**Calculated density of states near the Fermi level and net spin moment per atom of crystals that contain tellurium**

Calculations with PBE, performed in GPAW, provide the density of states near the Fermi level and net spin moment per atom of the 7 crystals that contain tellurium gathered in the following table. The crystal structures entering these calculations had been relaxed with PBE+D3(BJ) in a prior step.

```
crystal           DOS within 0.2 eV of the Fermi level (states/eV per atom)  net moment per atom (μB)
ReTeSe (P-6m2)                                                         0.86                      0.10
Re2TeSeS2 (P3m1)                                                       0.84                      0.00
TaReTeSe3 (P3m1)                                                       0.81                      0.00
FeTe (P4/nmm)                                                          0.69                      1.00
ReMoTe4 (P-6m2)                                                        0.59                      0.07
VPtTe4 (P2/m)                                                          0.59                      0.27
ReWTeS3 (P3m1)                                                         0.46                      0.00
```

There is no evident connection here between the density of states near the Fermi level and the net spin moment per atom.

Calculations of this kind do not show whether all of these crystals can be made, and some of them exist only on paper.